## Calculated electron affinity, minimum direct gap and ionisation energy of films with (010) faces

Below are calculated values of electron affinity, minimum direct gap and ionisation energy for 7 films with (010) faces. The calculations used r2SCAN+D3(BJ) in VASP. Before these calculations, each structure had been relaxed with PBEsol.

```
crystal	crystal structure	film	electron affinity (eV)	minimum direct gap (eV)	ionisation energy (eV)
SrCl2(010)	Pnnm	16.6 Å	2.12	5.79	7.9
CaH2(010)	Pnma	7.1 Å	0.97	3.82	4.6
Ga3AsPN(010)	Cm	3.7 Å	3.46	2.58	5.8
GaInAs2(010)	Cm	8.3 Å	3.86	1.37	5.2
In3SbP2(010)	Imm2	12.9 Å	3.97	0.81	4.8
Sn3PbO8(010)	Cmmm	10.3 Å	6.99	0.59	7.5
Ag3SnP7(010)	P2_1/m	16.5 Å	4.92	0.35	5.3
```

The largest minimum direct gap here is 5.79 eV, for SrCl2(010). The smallest is 0.35 eV, for Ag3SnP7(010). In this table, the electron affinity tends to be smaller where the minimum direct gap is larger. Compare SrCl2(010) with CaH2(010). The minimum direct gap of SrCl2(010) is larger, at 5.79 eV versus 3.82 eV. Its electron affinity, at 2.12 eV versus 0.97 eV, is larger all the same.